The table lists the Poisson's ratio, transverse speed of sound, elastic constant C11 and bulk modulus of 15 crystals of three elements. All values were calculated with MACE-MPA-0 in MACE 0.3.16.

| crystal | Poisson's ratio | transverse speed of sound (km/s) | C11 (GPa) | bulk modulus (GPa) |
|---|---|---|---|---|
| LiTbBi (half-Heusler) | 0.242 | 1.61 | 86 | 35.4 |
| Zn2TeSe (R3m) | 0.303 | 2.05 | 85 | 48.7 |
| AlNi3Bi (P-6m2) | 0.355 | 2.09 | 177 | 118.9 |
| SrCd2As2 (P-3m1) | 0.276 | 2.09 | 93 | 48.4 |
| TiTa2Ru3 (P4/mmm) | 0.364 | 2.27 | 363 | 220.7 |
| GaRu3Ge2 (P6/mmm) | 0.355 | 2.40 | 196 | 152.4 |
| HfZn2O4 (spinel) | 0.354 | 2.49 | 181 | 140.7 |
| NbCoGe (half-Heusler) | 0.321 | 3.17 | 293 | 194.2 |
| RuMoSi (half-Heusler) | 0.349 | 3.18 | 296 | 225.4 |
| Si2Bi2O7 (Fd-3m) | 0.325 | 3.30 | 340 | 217.2 |
| KAsO2 (R-3m) | 0.260 | 3.32 | 167 | 79.5 |
| Co4NiSi10 (R-3m) | 0.337 | 3.75 | 306 | 188.4 |
| WTeO6 (P4/mmm) | 0.228 | 4.32 | 475 | 167.2 |
| Al2PN (R3m) | 0.297 | 4.43 | 175 | 113.4 |
| TiMo3N4 (P-6m2) | 0.291 | 4.66 | 595 | 365.0 |

Of all crystals listed, TiMo3N4 has the highest bulk modulus (365.0 GPa). LiTbBi has the lowest bulk modulus (35.4 GPa). In this table, elastic constant C11 and bulk modulus mostly rise together. A few crystals may depart from this. An example against the trend is WTeO6. Its elastic constant C11 of 475 GPa exceeds the 296 GPa of RuMoSi. Its bulk modulus of 167.2 GPa is nonetheless lower than that of RuMoSi, which is 225.4 GPa.